### Crystals of three elements: longitudinal speed of sound, transverse speed of sound and formation energy

In this exercise we examine 12 crystals of three elements. The table reports their longitudinal speed of sound, transverse speed of sound and formation energy, each calculated with MACE-MPA-0 as implemented in MACE.

```
crystal,longitudinal speed of sound (km/s),transverse speed of sound (km/s),formation energy (eV/atom)
LiAsO3 (R-3c),3.80,2.1,-1.4564
GaFe3Co4 (P4/mmm),6.44,3.6,-0.1358
TiTaAl4 (Imma),6.39,3.5,-0.3370
Cd4HgTe5 (Imm2),2.94,1.5,-0.4314
Pt2SiGe (P4mm),4.39,2.1,-0.4722
Al2PCl (Pmn2_1),4.02,1.9,-0.6278
Mn5CuSe6 (R-3),3.79,1.8,-0.3737
SnPb2Se3 (P-3m1),3.16,1.7,-0.5280
La4Zr3O12 (R-3),5.96,3.3,-3.5827
NiPdSi4 (P4/mmm),5.73,2.1,-0.2557
In4As3P (Pm),4.14,2.2,-0.2494
NbAl6Mo (Cmmm),7.58,4.4,-0.3639
```

The longitudinal speed of sound ranges from 2.94 km/s for Cd4HgTe5 to 7.58 km/s for NbAl6Mo. On the whole, crystals with a higher transverse speed of sound also have a higher longitudinal speed of sound. The tendency does not hold in every case. Compare In4As3P and NiPdSi4: the former has the higher transverse speed of sound (2.2 km/s against 2.1 km/s), but its longitudinal speed of sound is lower (4.14 km/s against 5.73 km/s).